We calculated the Young's modulus and longitudinal speed of sound of 7 crystals that contain germanium with SevenNet-l3i5, using SevenNet, and collected the results in the table below.

| crystal | structure | Young's modulus (GPa) | longitudinal speed of sound (km/s) |
|---|---|---|---|
| SiGe9 | Imm2 | 77 | 4.7 |
| La2MgGeO6 | P4/mmm | 230 | 6.6 |
| Zn2SiGeAs4 | Ama2 | 54 | 4.2 |
| Sr4Al3GaGe4 | P-6m2 | 58 | 4.1 |
| TiVGe4 | F222 | 135 | 5.1 |
| Fe3Rh3Si2Ge | P-6 | 111 | 5.1 |
| V4Co2Ni2Si3Ge | Fmm2 | 122 | 6.8 |

The range of Young's modulus runs from 54 GPa for Zn2SiGeAs4 up to 230 GPa for La2MgGeO6. As a rule, a higher longitudinal speed of sound comes with a higher Young's modulus here, with some exceptions. The tendency does not hold for Zn2SiGeAs4 and Sr4Al3GaGe4. With 4.2 km/s, Zn2SiGeAs4 has a higher longitudinal speed of sound than Sr4Al3GaGe4 (4.1 km/s), while its Young's modulus, 54 GPa, is lower than that of Sr4Al3GaGe4 (58 GPa). These calculations do not show whether all of these crystals can be made. Some of them exist only on paper.